Below you'll find 10 crystals that contain gallium with their density, formation energy and maximum zone-centre phonon frequency without LO shift. These are calculated values. The method was PET-MAD-S 1.6, run in UPET.

| crystal | density (g/cm³) | formation energy (eV/atom) | max. phonon at Γ, no LO shift (cm⁻¹) |
|---|---|---|---|
| Ga3InAs4 (P-43m) | 5.35 | −0.41 | 245.7 |
| Ga2CS (R-3m) | 5.83 | 0.19 | 478.7 |
| Ga4InP5 (Cm) | 4.29 | −0.48 | 371.1 |
| Al3Ga3Au2 (P-4m2) | 8.84 | −0.05 | 242.0 |
| AlGa2SbAs2 (Cm) | 4.89 | −0.39 | 364.9 |
| Ga2SbAs (P3m1) | 5.40 | −0.30 | 252.8 |
| Al2GaInN4 (P3m1) | 5.14 | −0.94 | 791.0 |
| GaIn3Te4 (I422) | 5.97 | −0.33 | 183.8 |
| Ga6InSb7 (R3m) | 5.52 | −0.23 | 221.8 |
| LiGaTe2 (I4/mcm) | 5.12 | −0.63 | 234.9 |

For formation energy, Ga2CS is at the top with 0.19 eV/atom. Al2GaInN4 is at the bottom with −0.94 eV/atom. Crystals with a higher density mostly have a higher formation energy as well. It is a tendency, not a strict rule. Al2GaInN4 and Ga4InP5 go against this. Al2GaInN4 has the higher density, 5.14 g/cm³ against 4.29 g/cm³. Yet its formation energy is lower, −0.94 eV/atom against −0.48 eV/atom. A further case is GaIn3Te4 next to Ga6InSb7. The density is 5.97 g/cm³ for GaIn3Te4 and 5.52 g/cm³ for Ga6InSb7, which makes it higher for GaIn3Te4. The formation energy of GaIn3Te4, at −0.33 eV/atom, is still lower than that of Ga6InSb7, at −0.23 eV/atom.